# The volume per atom and density of crystals that contain oxygen from calculation

For 8 crystals that contain oxygen, the table gives the volume per atom and density as calculated with optB86b-vdW in VASP 6.6.1. The column of mean atomic mass comes from the formula, not from the calculations.

| crystal | structure | mean atomic mass (u) | volume per atom (Å³) | density (g/cm³) |
|---|---|---|---|---|
| CSO | R3m | 20 | 20.28 | 1.64 |
| BaO2 | I4/mmm | 56 | 16.80 | 5.58 |
| BiClO | P4/nmm | 87 | 18.74 | 7.69 |
| TiO | WC type | 32 | 9.60 | 5.52 |
| SnO2 | rutile | 50 | 12.36 | 6.75 |
| SnO | P4/nmm | 67 | 17.63 | 6.34 |
| CdO | rock salt | 64 | 13.28 | 8.03 |
| Al2O3 | R-3c | 20 | 8.64 | 3.92 |

- In the table, the highest density belongs to CdO (8.03 g/cm³) and the lowest density to CSO (1.64 g/cm³).
- In general, the mean atomic mass is higher for crystals whose density is higher.
- One exception is SnO2, whose density (6.75 g/cm³) is higher than that of BaO2 (5.58 g/cm³) while its mean atomic mass (50 u) is lower than that of BaO2 (56 u).
- With a volume per atom of 16.80 Å³ against 12.36 Å³ for SnO2, BaO2 has the lower density even though its atoms are heavier.